# Volume per atom, density and band gap of crystals that contain magnesium

Logged here are 20 crystals that contain magnesium with their volume per atom, density and band gap, computed at the PBE level using VASP 6.6.1.

<table>
<tr><th>crystal</th><th>volume per atom (Å³)</th><th>density (g/cm³)</th><th>band gap (eV)</th></tr>
<tr><td>Mg3ZnHg2Te6 (P3m1)</td><td>34.44</td><td>5.243</td><td>0.44</td></tr>
<tr><td>MgZn3Te4 (P3m1)</td><td>30.73</td><td>4.936</td><td>1.18</td></tr>
<tr><td>RbMgCl3 (P6_3/mmc)</td><td>28.05</td><td>2.559</td><td>4.92</td></tr>
<tr><td>Mg2Pb (antifluorite)</td><td>27.56</td><td>5.138</td><td>0.00</td></tr>
<tr><td>Mg3Cd3TeSe2S3 (P31m)</td><td>27.50</td><td>3.985</td><td>1.37</td></tr>
<tr><td>MgCd2Se2S (Imm2)</td><td>27.43</td><td>4.431</td><td>1.19</td></tr>
<tr><td>Na4MgTe2Cl2 (I4/mmm)</td><td>26.29</td><td>3.105</td><td>0.73</td></tr>
<tr><td>Mg3In3SiGe (Pm)</td><td>23.46</td><td>4.584</td><td>0.00</td></tr>
<tr><td>MgSnSeS (P4/mmm)</td><td>23.38</td><td>4.511</td><td>0.00</td></tr>
<tr><td>Mg3In (Cu3Au type)</td><td>22.80</td><td>3.422</td><td>0.00</td></tr>
<tr><td>Mg2PBr (R-3m)</td><td>21.86</td><td>3.029</td><td>1.08</td></tr>
<tr><td>MgZnS2 (Pmc2_1)</td><td>21.62</td><td>2.953</td><td>2.64</td></tr>
<tr><td>Mg6ZnSn (P4/mmm)</td><td>21.58</td><td>3.174</td><td>0.00</td></tr>
<tr><td>Mg5Zn3Se8 (R3m)</td><td>20.57</td><td>4.790</td><td>0.00</td></tr>
<tr><td>Mg2Zn2Cd2SO5 (Cm)</td><td>15.11</td><td>4.728</td><td>0.20</td></tr>
<tr><td>MgSnO3 (cubic perovskite)</td><td>13.05</td><td>4.862</td><td>0.81</td></tr>
<tr><td>Lu2MgO4 (I4/mmm)</td><td>11.62</td><td>8.950</td><td>3.26</td></tr>
<tr><td>MgMnRh4O8 (F-43m)</td><td>11.54</td><td>6.360</td><td>0.78</td></tr>
<tr><td>MgV4Mn3O12 (Im-3)</td><td>10.13</td><td>4.791</td><td>0.00</td></tr>
<tr><td>MgCuO2 (P4/mmm)</td><td>9.55</td><td>5.207</td><td>0.00</td></tr>
</table>

In this table there is no clear relation between band gap and volume per atom.

Measured volumes are usually slightly smaller than those from PBE, so the densities here are probably a touch low.